For 16 crystals of three elements, the elastic constant C11, maximum zone-centre phonon frequency without LO shift and Debye temperature were calculated with PBEsol using Quantum ESPRESSO 7.5, and the results are given below.

```
crystal                     C11 (GPa)  max. phonon at Γ, no LO shift (cm⁻¹)  elastic Debye temperature (K)
YAlO3 (cubic perovskite)        401.2                                794.51                         796.07
In3AsP2 (I-4m2)                 112.7                                315.20                         273.04
AuIrSe2 (R-3m)                  139.1                                279.56                         200.67
LiAg2Si (Heusler)               117.4                                357.43                         319.05
Sr4Sb2O (I4/mmm)                 94.8                                297.87                         264.69
CsCaBr3 (cubic perovskite)       50.3                                207.93                         177.67
CuAuSn2 (P-3m1)                 122.7                                211.16                         217.54
AlGaBi2 (I-42d)                  62.1                                282.71                         187.23
MgZn5Te6 (P3m1)                  78.5                                288.50                         212.96
TaW2Mo (P4/mmm)                 451.5                                236.00                         365.49
Ca2SbI (R-3m)                    54.4                                205.17                         204.10
Cd3SnSe4 (P4/mmm)                98.8                                162.17                         239.63
TiSi5N8 (F-43m)                 449.8                                983.05                        1061.78
HgCdSe2 (P-4m2)                  76.7                                180.14                         159.35
AlGaRu2 (Heusler)               335.9                                324.31                         483.58
AlIn4As5 (I-4m2)                102.7                                339.31                         256.37
```

Among the listed crystals, the elastic constant C11 of TaW2Mo is highest and that of CsCaBr3 is lowest, with 451.5 GPa and 50.3 GPa respectively. For most crystals in the table, a higher Debye temperature is accompanied by a higher elastic constant C11. Against this tendency, the elastic constant C11 of Sr4Sb2O (94.8 GPa) is lower than that of AuIrSe2 (139.1 GPa), even though the Debye temperature of Sr4Sb2O (264.69 K) is higher than that of AuIrSe2 (200.67 K).